Calculations with PBE in Quantum ESPRESSO 7.5 were made for 13 crystals that contain chlorine, and the formation energy and band gap obtained from them are listed below. The mean atomic mass listed in the table followed from the formula alone, not from the calculations.

| crystal | mean atomic mass (u) | formation energy (eV/atom) | band gap (eV) |
|---|---|---|---|
| Cs2InBiBr5Cl (I4mm) | 102 | -1.3287 | 0.9 |
| YW6P4Cl4 (P-1) | 97 | -0.3124 | 0.0 |
| Ag6IClO2 (P4/mmm) | 84 | -0.1030 | 0.0 |
| Cs2CdHgCl6 (Fm-3m) | 79 | -1.3552 | 0.4 |
| CsRbCl2 (P4/mmm) | 72 | -1.9445 | 4.9 |
| Rb6IClO2 (P4/mmm) | 71 | -1.2748 | 0.5 |
| Cs2GaTlCl3F3 (R3m) | 70 | -1.7446 | 1.3 |
| NaInPCl (P-6m2) | 51 | -0.3454 | 0.0 |
| Na3Ag2Cl5 (R-3m) | 46 | -1.2823 | 2.6 |
| ZnSiCl6 (R-3) | 38 | -0.9465 | 2.2 |
| Na6IClO2 (P4/mmm) | 33 | -1.3718 | 2.0 |
| Al7CCl12 (R-3) | 31 | -0.8854 | 0.0 |
| Na2ClF (P4/mmm) | 25 | -2.1545 | 5.1 |

- The values of the formation energy spanned the range between Na2ClF, with -2.1545 eV/atom, and Ag6IClO2, with -0.1030 eV/atom.
- In most cases, a crystal with a larger band gap than another had a lower formation energy.
- One exception was ZnSiCl6: its band gap was larger than that of Cs2CdHgCl6 (2.2 eV against 0.4 eV), yet its formation energy, -0.9465 eV/atom, was higher than the -1.3552 eV/atom of Cs2CdHgCl6.
- A further exception was Na3Ag2Cl5. Its band gap (2.6 eV) was larger than that of Cs2GaTlCl3F3 (1.3 eV), yet its formation energy (-1.2823 eV/atom) was higher than the -1.7446 eV/atom found for Cs2GaTlCl3F3.
- Splitting the table into the 4 crystals that contain caesium and the rest gave mean values of the formation energy of -1.5932 eV/atom and -0.9640 eV/atom, respectively.

With PBE, calculated band gaps usually came out smaller than measured values.